For 8 films with (10-10) faces that contain tellurium I computed the minimum direct gap, electron affinity and mean nearest-neighbour distance with r2SCAN in VASP 6.6.1. The table gives the results.

```
crystal,crystal structure,film,minimum direct gap (eV),electron affinity (eV),mean nearest-neighbour distance (Å)
HgTe(10-10),wurtzite,15.9 Å,0.41,4.662,2.8070
Cd3TeSe2(10-10),P6_3mc,7.6 Å,1.46,4.122,2.6380
Pb6Te5Se(10-10),P-3m1,11.7 Å,0.72,4.049,3.0526
NaLaTe2(10-10),R-3m,5.3 Å,0.90,3.827,3.0487
Mg3Zn2CdTe6(10-10),P31m,20.1 Å,2.22,3.548,2.6915
CdTe(10-10),wurtzite,4.0 Å,2.14,3.416,2.7708
ZnTe(10-10),P6_3mc,3.7 Å,2.40,3.265,2.5690
MgTe(10-10),wurtzite,7.9 Å,3.11,2.979,2.7167
```

Of all entries, HgTe(10-10) shows the largest electron affinity, at 4.662 eV, while the smallest electron affinity belongs to MgTe(10-10), at 2.979 eV. Crystals with a larger electron affinity mostly have a smaller minimum direct gap. Cd3TeSe2(10-10) and Pb6Te5Se(10-10) go against this. Cd3TeSe2(10-10) has the larger electron affinity of the two (4.122 eV against 4.049 eV), but its minimum direct gap of 1.46 eV is larger than the 0.72 eV of Pb6Te5Se(10-10).